## Heat capacities at 300 K computed for crystals that contain bismuth

Table 1 gives calculated values of heat capacities at 300 K for 19 crystals that contain bismuth. The calculations used PET-OMAD-S and were run in UPET 0.3.1. Unlike the other columns, the mean atomic mass comes from the formula alone.

| crystal | structure | mean atomic mass (u) | isobaric heat capacity at 300 K (J/(K·mol of atoms)) |
|---|---|---|---|
| In4BiP3 | I-42m | 95 | 23.25 |
| Li9BiSb2 | Immm | 43 | 23.34 |
| Li9Bi2Sb | Immm | 50 | 23.48 |
| Li3Bi | Fm-3m | 57 | 23.58 |
| Sr6BiSbN2 | Fm-3m | 88 | 23.86 |
| Ba2Mg4BiAs3 | Cm | 81 | 24.14 |
| Sr2CaBiN | P4/mmm | 88 | 24.15 |
| YSc3Ni4Bi4 | P-43m | 108 | 24.16 |
| PdBiSe | P2_13 | 131 | 24.51 |
| Mg6BiSb3 | Cm | 72 | 24.70 |
| Y4Bi3As | Pm-3m | 132 | 24.75 |
| MgPdBi | half-Heusler | 113 | 24.78 |
| Mg2Ag2BiSb | P-4m2 | 99 | 24.90 |
| PtBi | NiAs type | 202 | 24.99 |
| Mg4Ag4Bi3Sb | P-43m | 106 | 25.00 |
| NaBiSe2 | R-3m | 97 | 25.25 |
| KCdBi | P4/nmm | 120 | 25.59 |
| SrBi3 | Cu3Au type | 179 | 25.98 |
| Au2Bi | cubic Laves | 201 | 26.14 |

Across the table, the heat capacity at 300 K is highest for Au2Bi and lowest for In4BiP3. The two values are 26.14 J/(K·mol of atoms) and 23.25 J/(K·mol of atoms). The data show a tendency for the mean atomic mass and the heat capacity at 300 K to move together. A crystal with a higher mean atomic mass mostly has a higher heat capacity at 300 K. The trend does not hold for PdBiSe relative to NaBiSe2. The mean atomic mass is higher for PdBiSe (131 u) than for NaBiSe2 (97 u). The heat capacity at 300 K of PdBiSe (24.51 J/(K·mol of atoms)) is nonetheless lower than that of NaBiSe2 (25.25 J/(K·mol of atoms)). Averaged over the 3 crystals that contain lithium, the heat capacity at 300 K is 23.47 J/(K·mol of atoms). For the rest of the table the mean is 24.76 J/(K·mol of atoms).